**How crystals of space group I-4 that contain selenium differ in formation energy and band gap**

Here are 9 crystals of space group I-4 that contain selenium, with their formation energy and band gap as calculated with PBEsol using GPAW 26.7.0.

\begin{tabular}{lrr}
\hline
crystal & formation energy (eV/atom) & band gap (eV) \\
\hline
CaAl2Se4 & -1.14 & 2.9 \\
CaGa2Se4 & -0.94 & 2.1 \\
CaIn2Se4 & -0.87 & 1.5 \\
Li2GePbSe4 & -0.62 & 0.6 \\
LiZnPSe4 & -0.48 & 1.6 \\
AlPSe4 & -0.35 & 1.0 \\
AlAg2BSe4 & -0.31 & 1.2 \\
GaAg2BSe4 & -0.24 & 0.8 \\
Hg5Te4Se & -0.18 & 0.0 \\
\hline
\end{tabular}

Looking at formation energy alone, Hg5Te4Se leads with -0.18 eV/atom, and CaAl2Se4 trails with -1.14 eV/atom. Where the band gap is larger, the formation energy is mostly lower. The tendency has exceptions, among them AlAg2BSe4 and Li2GePbSe4. Although the band gap of AlAg2BSe4 is larger, at 1.2 eV against 0.6 eV, its formation energy is higher: -0.31 eV/atom against -0.62 eV/atom. For formation energy, the 3 crystals that contain calcium average -0.98 eV/atom, against -0.36 eV/atom for the others. In the series CaAl2Se4 -1.14 eV/atom, CaGa2Se4 -0.94 eV/atom, CaIn2Se4 -0.87 eV/atom, only one element changes, moving down its group, and the formation energy grows every time. Whether all of these crystals can be made is a question such calculations do not answer, and a few exist only on paper.